Calculated density of states near the Fermi level, distance to the site's neighbours and change in volume per atom for point defects in crystals that contain tin

For 6 point defects in crystals that contain tin, density of states near the Fermi level, distance to the site's neighbours and change in volume per atom were calculated with BEEF-vdW, using VASP. The results are collected below.

```
crystal   crystal structure                      defect  DOS within 0.4 eV of the Fermi level (states/eV per atom)  mean distance to neighbours (Å)  change in volume (%)
V3Sn                  Pm-3n                    8.33% Mo                                                       1.31                           2.8951                  0.80
InNi3Sn2             P6/mmm  Pb-doped, cell of 36 atoms                                                       0.49                           2.7239                  0.61
PtSn2              fluorite  Ni-doped, cell of 24 atoms                                                       0.41                           2.7825                 -1.31
Pd9Sn2Bi             P4/mmm  Pb-doped, cell of 24 atoms                                                       0.37                           2.9225                  0.98
Pt3Sn4                 R-3m                    6.25% Pb                                                       0.37                           3.0115                  0.84
Pt2Sn3             P6_3/mmc                    16.7% Ga                                                       0.36                           3.0269                 -3.65
```

At 0.98 %, the change in volume per atom of Pb-doped Pd9Sn2Bi is the largest in the table. At -3.65 %, that of Pt2Sn3 with 16.7% Ga is the smallest. Knowing the density of states near the Fermi level of a crystal in this table says little about its change in volume per atom. A mean change in volume per atom of -1.37 % holds for the 3 crystals that contain platinum. The rest average 0.80 %.